# Change in volume per atom, distance to the site's neighbours and gap between filled and empty levels of oxygen-doped crystals

The change in volume per atom, distance to the site's neighbours and gap between filled and empty levels of 6 oxygen-doped crystals were calculated with rVV10 in the unnamed plane-wave code and are listed below.

| crystal | crystal structure | defect | change in volume (%) | mean distance to neighbours (Å) | gap between filled and empty levels (eV) |
|---|---|---|---|---|---|
| InSbS | C2/m | O-doped, cell of 36 atoms | -1.08 | 2.18 | 0.6 |
| WMo3S8 | P-6m2 | O-doped, cell of 36 atoms | -1.18 | 2.10 | 0.7 |
| GeSe | Pnma | O-doped, cell of 32 atoms | -1.48 | 2.04 | 1.0 |
| MnCl2 | R-3m | O-doped, cell of 36 atoms | -1.83 | 1.97 | 0.5 |
| BN | P-6m2 | O-doped, cell of 48 atoms | -0.61 | 1.50 | 0.0 |
| C | Fmmm | O-doped, cell of 48 atoms | -0.18 | 1.49 | 0.0 |

Distance to the site's neighbours and gap between filled and empty levels mostly rise together: a larger distance to the site's neighbours usually means a larger gap between filled and empty levels. Counterexample: O-doped InSbS and O-doped GeSe. Distance to the site's neighbours: 2.18 Å and 2.04 Å. Gap between filled and empty levels: 0.6 eV and 1.0 eV. So O-doped InSbS has the larger distance to the site's neighbours and yet the smaller gap between filled and empty levels.